The table below lists the gap between filled and empty levels, maximum shift of a host atom and outward shift of the neighbours of 10 point defects in crystals that contain sulfur, all calculated with PBE in VASP 6.6.1.

| crystal | crystal structure | defect | gap between filled and empty levels (eV) | max. shift of a host atom (Å) | mean outward shift of neighbours (Å) |
|---|---|---|---|---|---|
| Cd4HgS5 | R3m | Hg-on-Cd antisite (site 4 of 4), cell of 30 atoms | 0.433 | 0.03 | 0.0 |
| Mg3ZnS4 | Pm-3m | S vacancy (next to 6 Mg), cell of 31 atoms | 0.000 | 0.03 | 0.0 |
| MgZn2CdS4 | P3m1 | Zn-on-Cd antisite, cell of 32 atoms | 1.850 | 0.17 | -0.2 |
| Sn4Pb2Se3S3 | Pm | S-on-Sn antisite (site 4 of 4), cell of 24 atoms | 0.000 | 0.27 | 0.1 |
| GaInCu2S4 | I-4 | In-on-Cu antisite (site 1 of 2), cell of 32 atoms | 0.000 | 0.27 | 0.3 |
| KCrS2 | R-3m | Cr vacancy, cell of 27 atoms | 0.000 | 0.29 | 0.3 |
| Mg2ZnTe2S | P3m1 | Te vacancy (next to 4 Mg), cell of 23 atoms | 0.382 | 0.41 | -0.3 |
| Cd3SeS2 | P3m1 | Se vacancy, cell of 23 atoms | 0.966 | 0.49 | -0.2 |
| Pb5TeS4 | R-3m | S-on-Pb antisite (site 2 of 3), cell of 30 atoms | 0.613 | 0.54 | 0.0 |
| Al5AgS8 | F-43m | Ag-on-S antisite (next to 1 Ag and 3 Al), cell of 28 atoms | 0.000 | 0.72 | 0.2 |

Crystals whose outward shift of the neighbours is larger mostly turn out to have a smaller gap between filled and empty levels. One exception concerns the S-on-Pb antisite in Pb5TeS4 and the Te vacancy in Mg2ZnTe2S. The outward shift of the neighbours is larger for the S-on-Pb antisite in Pb5TeS4 (0.0 Å) than for the Te vacancy in Mg2ZnTe2S (-0.3 Å), while the gap between filled and empty levels of the S-on-Pb antisite in Pb5TeS4, at 0.613 eV, is larger than that of the Te vacancy in Mg2ZnTe2S, at 0.382 eV. Averaged over the 3 crystals that contain cadmium, the gap between filled and empty levels is 1.083 eV, compared with 0.142 eV for the rest.